**Point defects in crystals that contain niobium and their calculated density of states near the Fermi level and maximum shift of a host atom**

For 9 point defects in crystals that contain niobium, the density of states near the Fermi level and maximum shift of a host atom were calculated with rVV10, using the unnamed plane-wave code, and are collected in the table that follows.

| crystal | crystal structure | defect | DOS within 0.4 eV of the Fermi level (states/eV per atom) | max. shift of a host atom (Å) |
|---|---|---|---|---|
| NbWSeS3 | Cm | S vacancy (site 6 of 6), cell of 23 atoms | 0.420 | 0.19 |
| TiNb2PtS8 | P3m1 | O interstitial, cell of 37 atoms | 0.391 | 0.34 |
| NbMoS4 | P-6m2 | O interstitial, +3% biaxial strain in the (0001) plane, cell of 25 atoms | 0.304 | 0.32 |
| NbWSe4 | P-6m2 | W vacancy, cell of 23 atoms | 0.749 | 0.09 |
| NbWSe3S | Pmm2 | W vacancy (next to 2 S and 4 Se), cell of 23 atoms | 0.520 | 0.23 |
| NbW3Se8 | Pmm2 | Se vacancy (site 1 of 4), cell of 23 atoms | 0.216 | 0.26 |
| NbWTeSe3 | P3m1 | Cu interstitial, cell of 25 atoms | 0.395 | 0.24 |
| NbMoTe4 | P-6m2 | Nb vacancy, cell of 23 atoms | 0.411 | 0.10 |
| NbFeS4 | P-6m2 | H interstitial, cell of 25 atoms | 0.657 | 0.14 |

The density of states near the Fermi level is highest for the W vacancy in NbWSe4, which reaches 0.749 states/eV per atom, and lowest for the Se vacancy in NbW3Se8, which has 0.216 states/eV per atom. On the whole, crystals with a higher density of states near the Fermi level have a smaller maximum shift of a host atom.

One exception is the O interstitial in TiNb2PtS8. Its density of states near the Fermi level of 0.391 states/eV per atom exceeds the 0.216 states/eV per atom of the Se vacancy in NbW3Se8, while its maximum shift of a host atom, at 0.34 Å, is larger than that of the Se vacancy in NbW3Se8, at 0.26 Å. The density of states near the Fermi level hardly distinguishes the O interstitial in TiNb2PtS8 (0.391 states/eV per atom) from the Cu interstitial in NbWTeSe3 (0.395 states/eV per atom). The maximum shift of a host atom, however, does: 0.34 Å for the O interstitial in TiNb2PtS8, 0.24 Å for the Cu interstitial in NbWTeSe3.